## Computed values: formation energy and volume per atom of crystals that contain germanium

This table holds calculated formation energy and volume per atom for 13 crystals that contain germanium. The method was LDA, run in VASP 6.6.1.

| crystal | structure | formation energy (eV/atom) | volume per atom (Å³) |
|---|---|---|---|
| Si2GeC | P3m1 | 0.36 | 14.89 |
| Si2GeC | P-4m2 | 0.30 | 14.77 |
| Si7Ge7SnC | R3m | 0.15 | 20.03 |
| Ga4Ge | R-3m | 0.13 | 22.23 |
| SiGe7 | R3 | 0.12 | 19.97 |
| GeTe | rock salt | -0.08 | 25.25 |
| ZnGeAsP | I2_12_12_1 | -0.16 | 20.51 |
| Hg2GeSe4 | Aem2 | -0.17 | 25.23 |
| Mg2Ge | antifluorite | -0.31 | 20.88 |
| GeSnSe2 | Cm | -0.33 | 23.39 |
| PdIr3Si3Ge | Pm | -0.65 | 14.41 |
| ZrNiGe2 | P4/nmm | -0.68 | 15.54 |
| LaNi2Ge2 | I4/mmm | -0.74 | 16.56 |

Sorting by the volume per atom does not sort the formation energy in any clear way. 3 crystals in the table contain carbon. Their mean formation energy is 0.27 eV/atom. The others average -0.29 eV/atom.